### Surface energy and mean nearest-neighbour distance across films with (10-10) faces that contain nitrogen

This covers 9 films with (10-10) faces that contain nitrogen. The surface energy and mean nearest-neighbour distance in the table were all obtained from CHGNet 0.3.0 calculations in the chgnet package.

| crystal | crystal structure | film | surface energy (J/m²) | mean nearest-neighbour distance (Å) |
|---|---|---|---|---|
| ZrN(10-10) | NiAs type | 5.5 Å | 0.916 | 2.2380 |
| HfN(10-10) | NiAs type | 10.8 Å | 1.028 | 2.2266 |
| ZrHfN2(10-10) | R-3m | 3.7 Å | 1.387 | 2.1316 |
| GaN(10-10) | wurtzite | 8.4 Å | 1.005 | 1.9030 |
| Al2GaB3P3N3(10-10) | P31m | 4.8 Å | 0.588 | 1.7103 |
| InN(10-10) | wurtzite | 9.2 Å | 0.653 | 2.1373 |
| AlN(10-10) | P6_3/mmc | 8.6 Å | 1.370 | 1.8832 |
| Ta2N(10-10) | P-31m | 9.1 Å | 1.621 | 2.1177 |
| NbN(10-10) | NiAs type | 10.2 Å | 0.749 | 2.1747 |

I don't see any clear relation between the mean nearest-neighbour distance and the surface energy in this table.